We calculated the volume per atom and density of 13 crystals that contain arsenic with SevenNet-l3i5, using SevenNet. The table collects the results. Unlike the other columns, the mean atomic mass is taken from the formula alone.

| crystal | structure | volume per atom (Å³) | density (g/cm³) | mean atomic mass (u) |
|---|---|---|---|---|
| K2Mg2SbAs | Imma | 30.46 | 2.939 | 53.9 |
| LaAs | rock salt | 29.62 | 5.994 | 106.9 |
| Y3Sb2As | Immm | 28.33 | 5.717 | 97.5 |
| In2AsP | P3m1 | 28.05 | 4.967 | 83.9 |
| Cd3As2 | Pn-3m | 27.19 | 5.950 | 97.4 |
| AlAs | wurtzite | 23.55 | 3.593 | 51.0 |
| Ga6As5P | Cm | 23.20 | 4.913 | 68.7 |
| BaPd2AsP | P4mm | 22.43 | 6.753 | 91.2 |
| SrPd2As2 | I4/mmm | 20.48 | 7.303 | 90.1 |
| MgGeAs2 | R-3m | 20.35 | 5.033 | 61.7 |
| TaAsO | C2/m | 20.22 | 7.441 | 90.6 |
| BaCo2As2 | I4/mmm | 20.15 | 6.676 | 81.0 |
| V2Fe2BiAs | P-4m2 | 15.81 | 8.709 | 82.9 |

Crystals with a larger volume per atom mostly have a lower density. Compare LaAs and Ga6As5P. The volume per atom of LaAs is larger, 29.62 Å³ against 23.20 Å³, but its density is higher: 5.994 g/cm³ against 4.913 g/cm³.

Mean atomic mass: 106.9 u for LaAs, 68.7 u for Ga6As5P. Density is this mass over the volume per atom, so although LaAs has more volume per atom, its heavier atoms make it the denser of the two. The volume per atom ranges from 15.81 Å³ for V2Fe2BiAs up to 30.46 Å³ for K2Mg2SbAs.